# Point defects in crystals that contain platinum: change in volume per atom and density of states near the Fermi level

All values below are calculated results, not measurements: change in volume per atom and density of states near the Fermi level of 16 point defects in crystals that contain platinum, obtained with HSE06 using the unnamed code.

```
crystal,crystal structure,defect,change in volume (%),DOS within 0.4 eV of the Fermi level (states/eV per atom)
GaPt5P,P4/mmm,"Pb-doped, cell of 28 atoms",2.1,0.16
La8Pt5Ir,I-4,12.5% Hf,-2.8,0.59
Cu3Pt,Cu3Au type,"Ni-doped, cell of 32 atoms",-1.1,0.29
TiPt8,I4/mmm,12.5% Au,1.8,0.60
PtSi,Pnma,12.5% Cu,-1.2,0.20
AgPtBi2,P-3m1,"Sb-doped, cell of 36 atoms",-0.5,0.31
Nb3Pt,Pm-3n,"Ni-doped, cell of 32 atoms",-0.7,0.84
ScInPdPt,F-43m,"Tl-doped, cell of 32 atoms",0.3,0.38
Al6Ni3PtRu2,P4/mmm,"Fe-doped, cell of 48 atoms",-0.6,0.24
Pt5Rh,P4/mmm,"Pd-doped, cell of 54 atoms",-0.1,1.09
PtSn2,fluorite,"Pb-doped, cell of 24 atoms",0.8,0.29
InPt7,Fm-3m,"Sn-doped, cell of 32 atoms",0.1,0.80
Pt,fcc,"Lu-doped, cell of 36 atoms",1.1,1.06
Mg2Pt,I4/mcm,"Mn-doped, cell of 24 atoms",-0.4,0.26
AlPt2,Pnma,6.25% Pd,-0.1,0.28
Pt2Ge,P31m,"Bi-doped, cell of 54 atoms",1.6,0.14
```

The highest density of states near the Fermi level in the table belongs to Pd-doped Pt5Rh (1.09 states/eV per atom), the lowest to Bi-doped Pt2Ge (0.14 states/eV per atom). Sorted by density of states near the Fermi level, the change in volume per atom values are scattered without a clear pattern.